Here are ionisation energy and electron affinity for 9 films with (100) faces. The calculations used HSE06@PBE and were carried out in GPAW. Geometries were taken from a PBE relaxation done beforehand.

```
crystal	crystal structure	film	ionisation energy (eV)	electron affinity (eV)
Al4GaAs2P3(100)	Imm2	7.9 Å	6.0	3.9
Zn4CdSe4S(100)	Imm2	6.1 Å	6.5	3.7
CsLiBr2(100)	P4/nmm	15.7 Å	6.8	1.5
LiGeBO4(100)	I-4	4.6 Å	8.3	2.7
SiO2(100)	–	8 Å, O at the surface	10.0	3.5
KLi2PS4(100)	I-42m	16.3 Å	6.5	3.1
Al2GaInN4(100)	I-4	11.5 Å	5.4	4.2
ZrO2(100)	P4_2/nmc	7.2 Å	7.2	1.8
GaAlP2(100)	P-4m2	13.6 Å	6.0	4.2
```

The electron affinities mostly run against the ionisation energies. A crystal with a higher ionisation energy usually has a smaller electron affinity. SiO2(100) and CsLiBr2(100) run against this tendency. The ionisation energy of SiO2(100) is higher, at 10.0 eV against 6.8 eV. Yet its electron affinity is larger, at 3.5 eV against 1.5 eV. The ionisation energy ranges from 5.4 eV for Al2GaInN4(100) to 10.0 eV for SiO2(100). The mean ionisation energy is 8.5 eV for the 3 crystals that contain oxygen. For the remaining crystals it is 6.2 eV.